## Results for crystals of space group R3m, elastic constant C13, shear modulus and elastic constant C44

Calculated here with Stillinger-Weber in LAMMPS 22 Jul 2025: elastic constant C13, shear modulus and elastic constant C44 of 11 crystals of space group R3m, one row per crystal. The mean atomic mass is not a calculated result but follows directly from the formula.

```
crystal      mean atomic mass (u)  C13 (GPa)  shear modulus (GPa)  C44 (GPa)
ZnCd3Te3Se                    108         30                 22.1         19
Cd5Hg2S7                       85         36                 36.0         33
Hg5Te3Se2                     154         33                 15.8         14
CdHgSeS                       106         36                 28.4         26
Cd7SeS6                        76         30                 39.9         37
Zn3Cd2Te2S3                    77         50                 33.1         27
HgCdSe2                       118         33                 24.6         22
Zn5Hg2SeS6                     71         62                 26.0         23
Cd4HgSe4S                     100         32                 29.9         27
Hg5SeS4                       121         46                 23.0         21
Zn3Hg2Se3S2                    90         47                 26.5         24
```

Sorting by shear modulus roughly sorts by elastic constant C44 as well, with a higher shear modulus usually meaning a higher elastic constant C44. Cd7SeS6 has the highest elastic constant C44 of the set, 37 GPa, while the lowest elastic constant C44 is that of Hg5Te3Se2, 14 GPa.